Each row is one of 10 crystals of space group I4_1/amd, with its calculated formation energy, band gap and mean nearest-neighbour distance. The method was HSE06, and the program was VASP 6.6.1.

| crystal | formation energy (eV/atom) | band gap (eV) | mean nearest-neighbour distance (Å) |
|---|---|---|---|
| HfSiSe4 | -0.8435 | 1.6 | 2.34 |
| ZrSiSe4 | -0.8863 | 1.6 | 2.35 |
| HfZnN2 | -1.0817 | 2.1 | 2.18 |
| ZrSiS4 | -1.1260 | 2.5 | 2.20 |
| BaCu2O2 | -1.4579 | 2.7 | 2.00 |
| CaHfN2 | -1.5886 | 1.1 | 2.21 |
| SiO2 | -2.7440 | 8.5 | 1.75 |
| HfGeO4 | -2.7574 | 6.3 | 1.80 |
| ZrSiO4 | -3.3423 | 6.5 | 1.71 |
| ZrO2 | -3.6393 | 5.6 | 2.07 |

HfSiSe4 has the highest formation energy in the table, -0.8435 eV/atom. ZrO2 has the lowest formation energy, -3.6393 eV/atom. Sort the rows by mean nearest-neighbour distance, and the formation energy mostly rises along with it.

One exception is ZrO2. Its mean nearest-neighbour distance is larger than that of SiO2, 2.07 Å against 1.75 Å. Yet its formation energy is lower, -3.6393 eV/atom against -2.7440 eV/atom. The crystals that contain oxygen, 5 of them, have a mean formation energy of -2.7882 eV/atom. For those that do not, it is -1.1052 eV/atom.